### Table of lattice parameter a and density of states near the Fermi level for crystals of space group P4/nmm that contain nitrogen

The table below lists lattice parameter a and density of states near the Fermi level for 6 crystals of space group P4/nmm that contain nitrogen, calculated with TPSS in VASP. Unlike the other columns, the mean atomic mass is taken from the formula rather than calculated.

| crystal | mean atomic mass (u) | a (Å) | DOS within 0.2 eV of the Fermi level (states/eV per atom) |
|---|---|---|---|
| TiAlN2 | 26 | 2.93 | 0.2 |
| TaAlN | 74 | 2.95 | 0.4 |
| TiTaN | 81 | 3.08 | 0.9 |
| TaCrN | 82 | 3.01 | 0.4 |
| TaNbN | 96 | 3.14 | 0.6 |
| TaMoN | 97 | 3.09 | 0.3 |

There is a tendency for lattice parameter a and mean atomic mass to go up together, with some exceptions. Compare TiTaN and TaCrN: lattice parameter a 3.08 Å and 3.01 Å, mean atomic mass 81 u and 82 u. Here the crystal with the larger lattice parameter a has the lower mean atomic mass, against the trend. TaNbN has the largest lattice parameter a here, at 3.14 Å, and TiAlN2 the smallest, at 2.93 Å.